Band gaps in crystals of space group R3 from calculations

For 17 crystals of space group R3, the band gaps were calculated with HSE06@PBE. The calculations were done in GPAW. The table shows the results. The atomic positions and cells were relaxed with LDA beforehand. The mean atomic mass follows from the formula alone. No calculation was needed for it.

```
crystal     band gap (eV)  mean atomic mass (u)
MgZnSi2O6           6.965                    24
Li7TaO6             6.487                    23
LuAlGa2S6           2.006                    53
SnPbBi2O6           3.183                    84
NaLiNb2O6           6.052                    31
MgZn4CdO6           2.686                    41
MgZnGe2O6           5.160                    33
NaLiTa2O6           6.488                    49
AlGa2InS6           2.144                    47
Al2GaInS6           2.803                    43
Li2TaSbO6           5.131                    41
LiTaNbAgO6          3.978                    48
Al5GaN6             5.282                    24
YAl3O6              7.115                    27
AlIn3O6             3.535                    47
MgZnSn2O6           4.090                    42
AlGa2InO6           4.605                    38
```

Crystals with a higher mean atomic mass tend to have a smaller band gap. This is a general trend and not a strict rule. The trend does not hold for NaLiTa2O6 and MgZn4CdO6. NaLiTa2O6 has a mean atomic mass of 49 u, while MgZn4CdO6 has 41 u. However, NaLiTa2O6 has a band gap of 6.488 eV, which is larger than the 2.686 eV of MgZn4CdO6. The crystals MgZnSi2O6 6.965 eV, MgZnGe2O6 5.160 eV, MgZnSn2O6 4.090 eV differ in only one element. This element moves down the group, and the band gap decreases each time.

Some of these crystals exist only on paper. Calculations like ours cannot show whether all of them can be made.